### Calculated outward shift of the neighbours, defect formation energy and maximum shift of a host atom for boron vacancies

For 16 boron vacancies, the table gives the outward shift of the neighbours, defect formation energy and maximum shift of a host atom as calculated with MACE-MPA-0 in MACE.

```
crystal	crystal structure	defect	mean outward shift of neighbours (Å)	defect formation energy (eV)	max. shift of a host atom (Å)
CsBe2BO3F2	R32	B vacancy, cell of 35 atoms	0.125	10.76	0.13
InBO3	R-3c	B vacancy, cell of 39 atoms	-0.017	10.05	0.05
AlBN2	P3m1	B vacancy, −1.6% biaxial strain in the (0001) plane, cell of 35 atoms	0.303	3.93	0.37
B12AsP	R3m	B vacancy (site 3 of 4), cell of 55 atoms	0.043	2.53	0.20
BN	wurtzite	B vacancy, cell of 35 atoms	0.117	2.49	0.13
MgB2	P6/mmm	B vacancy, cell of 23 atoms	0.250	2.06	0.25
B2AsP	P-4m2	B vacancy, cell of 31 atoms	-0.082	1.96	0.17
Fe2B	I4/mcm	B vacancy, cell of 23 atoms	-0.007	1.67	0.04
Lu2AlGaB8	Amm2	B vacancy (site 1 of 5), cell of 23 atoms	0.125	1.57	0.21
B3SbAsP	P3m1	B vacancy (next to 1 As and 3 P), cell of 23 atoms	-0.016	1.53	0.21
RhB	NiAs type	B vacancy, cell of 31 atoms	-0.017	1.10	0.09
TiMn2B6	R-3m	B vacancy, cell of 35 atoms	-0.031	0.93	0.07
B2PN	P3m1	B vacancy (4-fold site), cell of 35 atoms	0.194	0.75	0.23
Ni2B	I4/mcm	B vacancy, cell of 23 atoms	-0.009	0.29	0.04
Al2RuB6	R-3m	B vacancy, cell of 35 atoms	0.079	-0.50	0.67
TaB2	P6/mmm	B vacancy, cell of 23 atoms	0.005	-0.67	0.06
```

The defect formation energy and the outward shift of the neighbours show no clear relation in this table. The defect formation energy ranges from −0.67 eV for the B vacancy in TaB2 to 10.76 eV for the B vacancy in CsBe2BO3F2.